## Calculated band gap and volume per atom of crystals of space group P-4m2

For 9 crystals of space group P-4m2, the band gap and volume per atom given below were calculated at the RPBE level using Quantum ESPRESSO 7.5.

```
crystal  band gap (eV)  volume per atom (Å³)
AlBN2             3.15                 8.232
YTaO4             2.51                11.919
In2PN             0.00                21.277
LuNbO4            1.88                11.530
ScAlN2            2.24                12.708
NbAlO4            2.18                10.259
LuTaO4            2.65                11.462
MgZnO2            1.98                12.613
GaAlN2            2.65                11.350
```

The largest volume per atom in the table belongs to In2PN (21.277 Å³). The smallest belongs to AlBN2 (8.232 Å³). The table shows band gap and volume per atom moving in opposite directions: where the band gap is larger, the volume per atom is mostly smaller. The tendency does not hold for ScAlN2 compared with LuNbO4. Although the band gap of ScAlN2 is larger, 2.24 eV as opposed to 1.88 eV, its volume per atom of 12.708 Å³ is larger than the 11.530 Å³ of LuNbO4.